### Computed volume per atom and density for a set of crystals that contain magnesium

For 10 crystals that contain magnesium, the volume per atom and density were calculated with PET-OMAD-S, using UPET 0.3.1. The results are gathered in the table below. The column with the mean atomic mass is not calculated. Its values follow from the formula of each crystal.

```json
[
  {"crystal": "LiMg2", "structure": "P-3m1", "volume per atom (Å³)": 21.649, "density (g/cm³)": 1.420, "mean atomic mass (u)": 18.52},
  {"crystal": "Mg3Zn2O5", "structure": "C2/m", "volume per atom (Å³)": 9.512, "density (g/cm³)": 4.952, "mean atomic mass (u)": 28.37},
  {"crystal": "Mg3Zn2O5", "structure": "Immm", "volume per atom (Å³)": 9.510, "density (g/cm³)": 4.953, "mean atomic mass (u)": 28.37},
  {"crystal": "Mg3Cd2O5", "structure": "I4/mmm", "volume per atom (Å³)": 11.142, "density (g/cm³)": 5.630, "mean atomic mass (u)": 37.77},
  {"crystal": "Mg2CdGe3O6", "structure": "Cm", "volume per atom (Å³)": 14.142, "density (g/cm³)": 4.647, "mean atomic mass (u)": 39.58},
  {"crystal": "Mg2PBr", "structure": "R3m", "volume per atom (Å³)": 26.897, "density (g/cm³)": 2.462, "mean atomic mass (u)": 39.87},
  {"crystal": "MgZn8CdSe10", "structure": "P3m1", "volume per atom (Å³)": 23.283, "density (g/cm³)": 5.169, "mean atomic mass (u)": 72.47},
  {"crystal": "MgPbSeS", "structure": "P3m1", "volume per atom (Å³)": 30.162, "density (g/cm³)": 4.714, "mean atomic mass (u)": 85.63},
  {"crystal": "MgTe2", "structure": "R-3m", "volume per atom (Å³)": 32.053, "density (g/cm³)": 4.827, "mean atomic mass (u)": 93.17},
  {"crystal": "MgCd2Te2Se", "structure": "Cm", "volume per atom (Å³)": 31.674, "density (g/cm³)": 5.097, "mean atomic mass (u)": 97.22}
]
```

The volume per atom ranges from 9.510 Å³ for Mg3Zn2O5 (Immm) to 32.053 Å³ for MgTe2. Crystals with a higher mean atomic mass tend to have a larger volume per atom as well. The tendency is not without exceptions. Compare Mg3Cd2O5 with LiMg2: the mean atomic mass of Mg3Cd2O5, 37.77 u, is higher than the 18.52 u of LiMg2, and yet the volume per atom of Mg3Cd2O5, 11.142 Å³, is smaller than that of LiMg2, 21.649 Å³.